For this report I calculated the refractive index, density and static permittivity of 7 crystals that contain boron, using r2SCAN in the unnamed code, and the results are gathered in the table below.

| crystal | structure | long-wavelength refractive index | density (g/cm³) | static relative permittivity |
|---|---|---|---|---|
| AlAg2BS4 | I-4 | 2.5 | 4.25 | 8.47 |
| Ba3BPO3 | P6_3/mmc | 2.2 | 4.65 | 14.84 |
| CuBC4N4 | P-43m | 1.8 | 1.90 | 3.30 |
| BSb | zinc blende | 3.3 | 6.09 | 11.39 |
| BAs | wurtzite | 3.0 | 5.21 | 9.21 |
| LiMg4B3N6 | Im-3m | 2.1 | 2.52 | 26.04 |
| B4AsP3 | Cm | 3.0 | 3.61 | 8.91 |

Looking at the density, the two ends of the range are BSb at 6.09 g/cm³ and CuBC4N4 at 1.90 g/cm³. There is a general tendency for the density to be higher where the refractive index is higher. One exception concerns B4AsP3 and Ba3BPO3. The refractive index is higher for B4AsP3 (3.0) than for Ba3BPO3 (2.2), while the density of B4AsP3, at 3.61 g/cm³, is lower than that of Ba3BPO3, at 4.65 g/cm³.